Calculated maximum shift of a host atom and outward shift of the neighbours of point defects in crystals that contain bismuth

The table lists the maximum shift of a host atom and outward shift of the neighbours of 8 point defects in crystals that contain bismuth, calculated with PBE in Quantum ESPRESSO 7.5.

| crystal | crystal structure | defect | max. shift of a host atom (Å) | mean outward shift of neighbours (Å) |
|---|---|---|---|---|
| Au2Bi | cubic Laves | Au vacancy, cell of 23 atoms | 0.12 | -0.1 |
| YBi | rock salt | Y vacancy, cell of 31 atoms | 0.06 | -0.1 |
| Bi2SeO2 | I4/mmm | Se vacancy, cell of 24 atoms | 0.05 | 0.0 |
| BiVO4 | I4_1/amd | Bi vacancy, cell of 35 atoms | 0.22 | 0.1 |
| ScAlBi2O6 | R3 | O vacancy (next to 1 Al), cell of 29 atoms | 0.39 | 0.2 |
| CuBiSeO | P4/nmm | Bi-on-Cu antisite, cell of 32 atoms | 0.31 | 0.2 |
| Ti4GaBiC2 | P-6m2 | Ga-on-C antisite, cell of 32 atoms | 0.25 | 0.2 |
| La2TiBiO6 | R3 | La vacancy (site 2 of 2), cell of 29 atoms | 1.44 | 0.3 |

The largest maximum shift of a host atom here belongs to the La vacancy in La2TiBiO6 (1.44 Å), and the smallest to the Se vacancy in Bi2SeO2 (0.05 Å). The maximum shift of a host atom and the outward shift of the neighbours tend to go up and down together across the table. The Se vacancy in Bi2SeO2 does not follow this pattern: its outward shift of the neighbours is larger than that of the Au vacancy in Au2Bi (0.0 Å against -0.1 Å), yet its maximum shift of a host atom is smaller (0.05 Å against 0.12 Å).